The following values of distance to the site's neighbours and density of states near the Fermi level were calculated for 8 point defects in crystals that contain hafnium with PBE, using VASP.

```
crystal     crystal structure                                         defect  mean distance to neighbours (Å)  DOS within 0.4 eV of the Fermi level (states/eV per atom)
CaMg4Hf                 P-6m2                                        16.7% Y                             3.50                                                       1.00
ZrHfN2                   C2/m                                        6.25% O                             2.37                                                       0.33
Zr3HfN4                  Pmmm                                       16.7% Bi                             2.42                                                       0.32
HfTiSi2                P2_1/m                                         25% Al                             2.70                                                       0.45
ZrHfC2                   R-3m                                          25% F                             2.67                                                       0.38
HfTaPd2Si4                 Pm  25% Pt, −1% biaxial strain in the (100) plane                             2.61                                                       0.38
Hf2CuSb3                P-4m2                     Pt-doped, cell of 24 atoms                             2.88                                                       0.53
HfTiH4                   R-3m                                       14.3% Zr                             2.04                                                       0.39
```

As a rule, though with exceptions, the crystals with a larger distance to the site's neighbours also have a higher density of states near the Fermi level. The tendency does not hold for Zr3HfN4 with 16.7% Bi and HfTiH4 with 14.3% Zr. Although Zr3HfN4 with 16.7% Bi has the larger distance to the site's neighbours, 2.42 Å compared with 2.04 Å, its density of states near the Fermi level of 0.32 states/eV per atom is lower than the 0.39 states/eV per atom of HfTiH4 with 14.3% Zr.